Crystals that contain niobium: effective electron mass, minimum direct gap and effective hole mass

For this part of the report we calculated the effective electron mass, minimum direct gap and effective hole mass of 9 crystals that contain niobium using PBE in SIESTA, and the results are collected in the table. The structures we used were relaxed beforehand with a different method, r2SCAN.

| crystal | electron mass (mₑ) | minimum direct gap (eV) | hole mass (mₑ) |
|---|---|---|---|
| LaNbO4 (Cmmm) | 0.73 | 2.3 | 1.30 |
| ScNbO4 (Cmmm) | 0.83 | 2.2 | 2.02 |
| TaNbS5 (Pmm2) | 1.01 | 0.9 | 1.73 |
| LiNbS3 (R3c) | 0.77 | 1.1 | 0.77 |
| LuNbO4 (Cmmm) | 0.82 | 2.3 | 3.13 |
| YNbO4 (Cmmm) | 0.82 | 2.4 | 2.32 |
| TaNbSe5 (Pmm2) | 1.07 | 0.7 | 0.90 |
| Nb2O5 (Pmmn) | 0.63 | 2.9 | 2.14 |
| TaNbO5 (Pmm2) | 0.66 | 2.5 | 2.04 |

When we compare the minimum direct gap with the effective electron mass, we see that a larger minimum direct gap usually comes with a smaller effective electron mass. LuNbO4 and LiNbS3 depart from this pattern. The minimum direct gap is larger for LuNbO4 (2.3 eV) than for LiNbS3 (1.1 eV), yet the effective electron mass of LuNbO4, at 0.82 mₑ, is larger than the 0.77 mₑ found for LiNbS3. We can follow a single element down its group in TaNbO5 2.5 eV, TaNbS5 0.9 eV, TaNbSe5 0.7 eV. The minimum direct gap decreases at each step. Nb2O5 comes out with the largest minimum direct gap in the table, 2.9 eV, while TaNbSe5 has the smallest, 0.7 eV.